## Films that contain silver: minimum direct gap and electron affinity

For 8 films that contain silver, the minimum direct gap and electron affinity were calculated with LAK. The calculations were run in VASP, and the results are collected in the table. The calculations were done on structures that had previously been relaxed with PBE.

```
crystal        crystal structure                    film  minimum direct gap (eV)  electron affinity (eV)
Li4AgCl5(100)             I4/mmm                   7.5 Å                     3.72                     2.9
K2TaAgS4(010)               Fddd                  13.5 Å                     2.33                     3.0
NaAgCl2(110)                   –  8 Å, Ag at the surface                     3.03                     4.2
CuAgS(010)                  Cmcm                  10.3 Å                     1.14                     4.2
Ag2CO3(001)               P2_1/m                   5.0 Å                     2.14                     4.3
InAgSe2(110)               I-42d                   8.8 Å                     1.48                     4.4
Ag2O(111)                  Pn-3m                  11.1 Å                     0.63                     4.6
Ag2SO4(001)                 Fddd                  12.3 Å                     1.80                     4.8
```

The largest minimum direct gap in the table is found for Li4AgCl5(100) (3.72 eV), the smallest for Ag2O(111) (0.63 eV). In general, the minimum direct gap is smaller where the electron affinity is larger. Ag2SO4(001) and CuAgS(010) go against this. Although the electron affinity of Ag2SO4(001) (4.8 eV) is larger than that of CuAgS(010) (4.2 eV), a larger minimum direct gap is obtained for Ag2SO4(001): 1.80 eV against 1.14 eV.